# Calculated lattice parameter b and mean nearest-neighbour distance for crystals of space group P2/m

Calculations with r2SCAN+D3(BJ) in the unnamed code were carried out for 10 crystals of space group P2/m. The table lists the resulting lattice parameter b and mean nearest-neighbour distance.

<table>
<tr><th>crystal</th><th>b (Å)</th><th>mean nearest-neighbour distance (Å)</th></tr>
<tr><td>Bi4Te4SeS</td><td>4.277</td><td>3.03</td></tr>
<tr><td>Sb4Te3S3</td><td>4.086</td><td>2.75</td></tr>
<tr><td>TaPtTe4</td><td>3.878</td><td>2.73</td></tr>
<tr><td>In4Se3S3</td><td>3.877</td><td>2.61</td></tr>
<tr><td>ZrHfTe2Se2</td><td>3.874</td><td>2.74</td></tr>
<tr><td>PtSnSe2S2</td><td>3.699</td><td>2.47</td></tr>
<tr><td>ZrHf2TiS8</td><td>3.591</td><td>2.50</td></tr>
<tr><td>HfTiSe2S2</td><td>3.582</td><td>2.50</td></tr>
<tr><td>NaScZn4N4</td><td>3.344</td><td>2.06</td></tr>
<tr><td>ScTaBi2Cl2</td><td>3.224</td><td>2.66</td></tr>
</table>

Of all entries, Bi4Te4SeS had the largest lattice parameter b (4.277 Å) and ScTaBi2Cl2 the smallest (3.224 Å). As a rule, where the lattice parameter b was larger, the mean nearest-neighbour distance was larger too. Against the tendency, PtSnSe2S2 shows a larger lattice parameter b than ScTaBi2Cl2 (3.699 Å vs. 3.224 Å), while its mean nearest-neighbour distance is smaller (2.47 Å vs. 2.66 Å). The mean lattice parameter b was 4.029 Å among the 4 crystals that contain tellurium and 3.553 Å among the rest.